The table lists the mean nearest-neighbour distance and surface energy of 11 films that contain oxygen, calculated with MACE-MPA-0+D3(BJ) in MACE 0.3.16.

| crystal | crystal structure | film | mean nearest-neighbour distance (Å) | surface energy (J/m²) |
|---|---|---|---|---|
| SiO2(110) | rutile | 12.0 Å | 1.7423 | 1.441 |
| Bi4PClO4(010) | C2/m | 3.8 Å | 2.2651 | 0.599 |
| LaSO(110) | Cmce | 5.4 Å | 2.1549 | 1.215 |
| Na2Be2O3(001) | P2_1/c | 4.9 Å | 1.7729 | 1.034 |
| LiTaO3(010) | Cmcm | 11.3 Å | 1.8962 | 2.865 |
| Gd2O3(0001) | P-3m1 | 5.8 Å | 2.3132 | 1.135 |
| MgGeO3(100) | C2/m | 21.3 Å | 1.8778 | 1.124 |
| ZnCdO2(11-20) | P3m1 | 5.2 Å | 1.9869 | 0.944 |
| LuVO4(001) | I4_1/a | 8.2 Å | 1.8330 | 0.995 |
| TaInO4(010) | P2/c | 17.4 Å | 1.9661 | 1.075 |
| NaGeNO(100) | Pca2_1 | 14.0 Å | 1.8907 | 1.225 |

The mean nearest-neighbour distance ranged from 1.7423 Å for SiO2(110) to 2.3132 Å for Gd2O3(0001). The mean nearest-neighbour distance and the surface energy did not follow each other in any evident way. Despite a similar mean nearest-neighbour distance, 1.8962 Å for LiTaO3(010) and 1.8778 Å for MgGeO3(100), their surface energy differed markedly, at 2.865 J/m² and 1.124 J/m².